The band gap, mean nearest-neighbour distance and work function of films that contain caesium

The table summarizes PBEsol results from Quantum ESPRESSO for the band gap, mean nearest-neighbour distance and work function of 7 films that contain caesium.

<table>
<tr><th>crystal</th><th>crystal structure</th><th>film</th><th>band gap (eV)</th><th>mean nearest-neighbour distance (Å)</th><th>work function (eV)</th></tr>
<tr><td>CsC8(10-10)</td><td>P6/mmm</td><td>12.9 Å</td><td>0.000</td><td>1.62</td><td>2.9</td></tr>
<tr><td>CsZrBr3(10-10)</td><td>P6_3/mmc</td><td>13.8 Å</td><td>0.000</td><td>2.93</td><td>2.7</td></tr>
<tr><td>Cs2Sr9(311)</td><td>–</td><td>8 Å, Cs at the surface</td><td>0.000</td><td>4.11</td><td>2.1</td></tr>
<tr><td>Cs2NbCuSe4(100)</td><td>Fddd</td><td>7.2 Å</td><td>0.000</td><td>2.65</td><td>3.8</td></tr>
<tr><td>CsK(101)</td><td>P4/mmm</td><td>11.7 Å</td><td>0.000</td><td>4.76</td><td>2.2</td></tr>
<tr><td>Cs2WCl6(110)</td><td>Fm-3m</td><td>7.2 Å</td><td>0.000</td><td>2.60</td><td>4.2</td></tr>
<tr><td>CsK3(110)</td><td>P4/mmm</td><td>11.3 Å</td><td>0.000</td><td>4.53</td><td>2.3</td></tr>
</table>

In this set the mean nearest-neighbour distance and the work function pull in opposite directions: where the mean nearest-neighbour distance is larger, the work function is mostly smaller. Cs2NbCuSe4(100) does not fit this tendency: its mean nearest-neighbour distance is larger than that of CsC8(10-10) (2.65 Å against 1.62 Å), yet its work function is larger (3.8 eV against 2.9 eV). Among these crystals, CsK(101) has the largest mean nearest-neighbour distance at 4.76 Å, while CsC8(10-10) has the smallest at 1.62 Å.